# Calculated maximum shift of a host atom and outward shift of the neighbours of point defects in crystals that contain phosphorus

This table reports calculated maximum shift of a host atom and outward shift of the neighbours for 18 point defects in crystals that contain phosphorus. All values come from MACE-MPA-0+D3(BJ) calculations performed in MACE.

```
crystal      crystal structure                                                                defect  max. shift of a host atom (Å)  mean outward shift of neighbours (Å)
AlB2PN2                     Cm                             N vacancy (next to 2 B), cell of 35 atoms                           0.46                                  0.17
In4AsPN2                 I-42m                                    As-on-P antisite, cell of 32 atoms                           0.08                                  0.08
BP                           –                                    P vacancy, sheet, cell of 31 atoms                           0.08                                  0.08
In2SbP                   P-4m2                                   In-on-Sb antisite, cell of 32 atoms                           0.16                                 −0.02
TaNbAsP                     Cm                   Nb vacancy (next to 4 As and 2 P), cell of 35 atoms                           0.14                                 −0.09
Al2SbP                   P-4m2                                   Al-on-Sb antisite, cell of 32 atoms                           0.14                                 −0.09
Al4GaP5                    R3m                      P-on-Al antisite (site 2 of 4), cell of 30 atoms                           0.13                                 −0.11
GaAlP2                    P3m1                            Al vacancy (site 2 of 3), cell of 35 atoms                           0.25                                 −0.18
AlGa5As3P3                Pmm2                            As vacancy (site 3 of 3), cell of 23 atoms                           0.96                                 −0.22
Al2GaAs2P                   Cm                   Al vacancy (next to 2 As and 2 P), cell of 35 atoms                           0.51                                 −0.27
Ga2In2AsP3                Cmm2                                          In vacancy, cell of 31 atoms                           0.52                                 −0.30
Al2Ga2As3P                  Cm                           Al vacancy (next to 4 As), cell of 31 atoms                           0.34                                 −0.32
Al3As2P                   P3m1                           Al vacancy (next to 4 As), cell of 23 atoms                           0.36                                 −0.34
AlGa5P6                   P3m1                             P vacancy (site 5 of 6), cell of 47 atoms                           0.58                                 −0.37
Ga2InP3                 P6_3mc                                          In vacancy, cell of 35 atoms                           0.42                                 −0.37
Ga4In2As5P                Pmm2                            As vacancy (site 1 of 3), cell of 23 atoms                           1.08                                 −0.39
Al7Sb2As2P3                R3m                            As vacancy (site 2 of 2), cell of 55 atoms                           0.48                                 −0.43
BPS4                      I222  P vacancy, +2.4% biaxial strain in the (001) plane, cell of 35 atoms                           0.52                                 −0.46
```

Averaged over the 9 crystals that contain gallium, the maximum shift of a host atom is 0.53 Å. The remaining crystals average 0.27 Å. The data suggest an inverse tendency: where the outward shift of the neighbours is larger, the maximum shift of a host atom is usually smaller. An exception is the N vacancy in AlB2PN2. Its outward shift of the neighbours (0.17 Å) is larger than that of the P-on-Al antisite in Al4GaP5 (−0.11 Å), yet its maximum shift of a host atom, 0.46 Å, is larger than the 0.13 Å of the P-on-Al antisite in Al4GaP5.